Here are 14 crystals of space group P3m1. Their volume per atom, formation energy and density were calculated with PBE in Quantum ESPRESSO 7.5. The mean atomic mass is not a computed result, it follows from the formula.

| crystal | volume per atom (Å³) | formation energy (eV/atom) | density (g/cm³) | mean atomic mass (u) |
|---|---|---|---|---|
| Cu2AgRh | 14.09 | 0.13 | 9.96 | 84.47 |
| HgGeAsN | 20.68 | 0.42 | 7.27 | 90.54 |
| ZnCdHgSe3 | 27.94 | −0.48 | 6.09 | 102.55 |
| Ti5NbC3N3 | 10.08 | −1.27 | 5.63 | 34.19 |
| BaGaGeH | 21.72 | −0.51 | 5.36 | 70.17 |
| LiAuCl2 | 23.69 | −0.87 | 4.82 | 68.70 |
| YSc3Al2N6 | 11.00 | −1.54 | 4.55 | 30.15 |
| MgSnO2 | 16.10 | −1.68 | 4.51 | 43.75 |
| B3SbP2 | 13.86 | −0.01 | 4.32 | 36.02 |
| Si5SnC6 | 11.41 | 0.00 | 4.02 | 27.60 |
| Si3Ge | 21.15 | 0.03 | 3.08 | 39.22 |
| AlB2P2N | 11.86 | 0.04 | 2.91 | 20.76 |
| Na3Li3Sb2 | 24.95 | −0.48 | 2.77 | 41.66 |
| ZrSi3O8 | 20.22 | −2.85 | 2.08 | 25.29 |

The density and the mean atomic mass tend to move together: higher density, higher mean atomic mass. Compare Ti5NbC3N3 and MgSnO2: the density of Ti5NbC3N3 is higher (5.63 g/cm³ against 4.51 g/cm³), while its mean atomic mass is lower (34.19 u against 43.75 u). MgSnO2 has heavier atoms than Ti5NbC3N3 but is still less dense. Its atoms take up more room, 16.10 Å³ against 10.08 Å³, and with density being mean atomic mass over volume per atom, that settles it.

Densities from PBE are usually slightly low, because the volumes it gives are slightly larger than measured.